## Crystals that contain sulfur: calculated minimum direct gaps

The following table reports calculated values of the minimum direct gaps for 10 crystals that contain sulfur, obtained at the r2SCAN level in the unnamed code. Before these calculations, all structures were relaxed using PBEsol. The mean atomic mass given in the table is not a calculated result but follows directly from the chemical formula.

| crystal | minimum direct gap (eV) | mean atomic mass (u) |
|---|---|---|
| AgGaS2 (I-42d) | 1.508 | 60 |
| ZrS2 (P2_1/c) | 1.208 | 52 |
| CuBiS2 (Pnma) | 0.867 | 84 |
| ZnS (R3m) | 2.819 | 49 |
| Li12Au4SO11 (Amm2) | 1.977 | 39 |
| Cd4SeS3 (R-3m) | 0.504 | 78 |
| Al2CuAgS4 (I-4) | 2.210 | 44 |
| Zn2SeS (Cm) | 2.256 | 60 |
| Pb2TeS (Pmmn) | 0.603 | 144 |
| Al2GaInS5O (P1) | 1.968 | 41 |

On the whole, the minimum direct gap and the mean atomic mass move in opposite directions: where the minimum direct gap is larger, the mean atomic mass is usually lower. One departure from the trend concerns ZnS and Li12Au4SO11. Although the minimum direct gap of ZnS is larger, at 2.819 eV compared with 1.977 eV, its mean atomic mass is higher, 49 u against 39 u.

Likewise, Zn2SeS has a larger minimum direct gap than Al2GaInS5O, with 2.256 eV against 1.968 eV, but its mean atomic mass of 60 u is nonetheless higher than that of Al2GaInS5O, which is 41 u. Of the crystals in the table, ZnS has the largest minimum direct gap, at 2.819 eV, while Cd4SeS3 has the smallest, at 0.504 eV. It should be kept in mind that such calculations cannot establish whether every one of these crystals can actually be made, and some are known only on paper.